Below are 16 point defects in crystals that contain antimony with their distance to the site's neighbours and substitution energy. All values come from MACE-MPA-0 calculations run in MACE 0.3.16.

```
crystal	crystal structure	defect	mean distance to neighbours (Å)	substitution energy (eV)
Sb4Te4SeS	P1	I-doped, cell of 30 atoms	3.297	-0.344
BiSbTe2S	–	Pb-doped, sheet, cell of 20 atoms	3.093	0.030
Ba2ZnSb2	Ibam	Hg-doped, cell of 30 atoms	2.952	0.363
Nb6BiSb	Pm-3	Ga-doped, cell of 32 atoms	2.950	0.321
In4SbAs2P	R3m	Te-doped, cell of 32 atoms	2.916	-0.338
InBi2SbTe6	–	Ti-doped, sheet, cell of 20 atoms	2.862	-0.837
AlIn2SbP2	P3m1	Te-doped, cell of 24 atoms	2.828	0.349
PdSbTe	P2_13	Pt-doped, cell of 24 atoms	2.743	-0.152
GaIn3SbP3	R3m	Sn-doped, cell of 32 atoms	2.663	0.811
Ga3Sb2As	Pm	Ti-doped, cell of 24 atoms	2.655	1.183
TaRuSb	half-Heusler	Mn-doped, cell of 24 atoms	2.639	1.065
NbFeSb	half-Heusler	W-doped, cell of 24 atoms	2.532	1.843
Ga2In2SbAs3	R3m	Si-doped, cell of 32 atoms	2.510	1.079
Al4GaSb2As3	R3m	Si-doped, cell of 30 atoms	2.435	0.710
Cu3SbSe4	I-42m	W-doped, cell of 32 atoms	2.406	0.373
Ga5SbAs4	Cm	Si-doped, cell of 30 atoms	2.396	0.881
```

The substitution energy and the distance to the site's neighbours tend to move in opposite directions: where the substitution energy is higher, the distance to the site's neighbours is usually smaller. An exception appears with Ti-doped Ga3Sb2As, whose substitution energy of 1.183 eV exceeds that of W-doped Cu3SbSe4 (0.373 eV). Its distance to the site's neighbours, 2.655 Å, is nevertheless larger than that of W-doped Cu3SbSe4, 2.406 Å. Across the table the substitution energy ranges from -0.837 eV for Ti-doped InBi2SbTe6 to 1.843 eV for W-doped NbFeSb. The 4 crystals that contain tellurium have a mean substitution energy of -0.326 eV, the others one of 0.720 eV. Defect energies are given for neutral defects, with atoms exchanged with the pure elements.